## Calculated band gap and effective electron mass of crystals that contain potassium

Listed: 7 crystals that contain potassium, with their band gap and effective electron mass from LDA calculations in CP2K 2026.2. Structural relaxation was done separately, with r2SCAN. Mean atomic mass: taken from the formula, not from the calculations.

\begin{tabular}{lrrr}
\hline
crystal & mean atomic mass (u) & band gap (eV) & electron mass (mₑ) \\
\hline
K2SnF6 (Fm-3m) & 34.54 & 5.289 & 0.7 \\
CsKCl2 (Cmcm) & 60.73 & 4.184 & 0.4 \\
K2SnCl6 (Fm-3m) & 45.51 & 2.134 & 0.4 \\
KCdCO3F (P-6m2) & 32.93 & 1.613 & 0.4 \\
KZnCO3F (P-6m2) & 26.21 & 1.138 & 0.4 \\
KLaSn2O6 (P4/mmm) & 51.14 & 1.093 & 0.2 \\
K2SnBr6 (Fm-3m) & 75.15 & 0.915 & 0.3 \\
\hline
\end{tabular}

Band gap and effective electron mass mostly rise together: a larger band gap usually means a larger effective electron mass. An exception: the band gap of KLaSn2O6 is larger than that of K2SnBr6 (1.093 eV against 0.915 eV), but its effective electron mass is smaller (0.2 mₑ against 0.3 mₑ).

Some of these crystals exist only on paper, and calculations of this kind do not show which of them can be made.